# Density, band gap and volume per atom across a set of crystals that contain chlorine

The table lists the density, band gap and volume per atom of 10 crystals that contain chlorine, all calculated with PBEsol in VASP 6.6.1.

<table>
<tr><th>crystal</th><th>density (g/cm³)</th><th>band gap (eV)</th><th>volume per atom (Å³)</th></tr>
<tr><td>Cu4BN2Cl (P4/mmm)</td><td>5.764</td><td>0.0</td><td>11.827</td></tr>
<tr><td>NaClO3 (P2_13)</td><td>2.511</td><td>5.6</td><td>14.078</td></tr>
<tr><td>Fe2AsCl (R3m)</td><td>6.181</td><td>0.0</td><td>14.915</td></tr>
<tr><td>Na2BrClO6 (Cm)</td><td>2.650</td><td>3.8</td><td>16.122</td></tr>
<tr><td>NaLiCl2 (P4/mmm)</td><td>2.158</td><td>5.5</td><td>19.401</td></tr>
<tr><td>Pt2Sb2PCl (P2_1)</td><td>9.627</td><td>0.0</td><td>20.127</td></tr>
<tr><td>Cs2NaVCl6 (Fm-3m)</td><td>3.429</td><td>0.0</td><td>26.753</td></tr>
<tr><td>AgBiTeCl2 (Cmcm)</td><td>6.164</td><td>1.7</td><td>27.766</td></tr>
<tr><td>RbKNaInCl6 (F-43m)</td><td>2.830</td><td>3.1</td><td>27.874</td></tr>
<tr><td>K2BrCl (Cm)</td><td>2.451</td><td>4.5</td><td>32.781</td></tr>
</table>

Crystals with a larger band gap mostly have a lower density. An exception is AgBiTeCl2 against Cs2NaVCl6: AgBiTeCl2 has the larger band gap of the two (1.7 eV against 0.0 eV), yet its density of 6.164 g/cm³ is higher than that of Cs2NaVCl6 (3.429 g/cm³). The 5 crystals that contain sodium have a mean density of 2.716 g/cm³, the others one of 6.037 g/cm³. It remains open from calculations of this kind whether all these crystals can be made, since some exist only on paper.